**Mean nearest-neighbour distance and elastic constant C11 of crystals that contain cadmium**

We report the mean nearest-neighbour distance and elastic constant C11 of 15 crystals that contain cadmium. The values were obtained from PET-MAD-S 1.6 calculations in UPET.

\begin{tabular}{lrr}
\hline
crystal & mean nearest-neighbour distance (Å) & C11 (GPa) \\
\hline
Cs2CdPbBr6 (Fm-3m) & 3.04 & 46.40 \\
Cd3Pd (Cu3Au type) & 2.98 & 105.50 \\
CdAg2Au (P-3m1) & 2.92 & 119.51 \\
K6CdCl8 (Fm-3m) & 2.91 & 39.46 \\
CdSnSeS (P4/mmm) & 2.86 & 100.33 \\
CsCdCl3 (cubic perovskite) & 2.85 & 61.39 \\
CdSnTeSe (P3m1) & 2.79 & 52.99 \\
CdPbTeS (P3m1) & 2.78 & 55.52 \\
SrCdSbF (P4/nmm) & 2.73 & 102.13 \\
CdHgTeSe (R3m) & 2.72 & 62.94 \\
Cd3HgTe2Se2 (P3m1) & 2.71 & 58.59 \\
ZnCdTe2 (P3m1) & 2.70 & 61.23 \\
ZnCd2Br4F2 (I4/mmm) & 2.32 & 47.11 \\
CdAg2SiS4 (I-42m) & 2.30 & 73.26 \\
Cd2WGeO6 (R3) & 2.01 & 149.45 \\
\hline
\end{tabular}

The data give no clear sign that the mean nearest-neighbour distance depends on the elastic constant C11.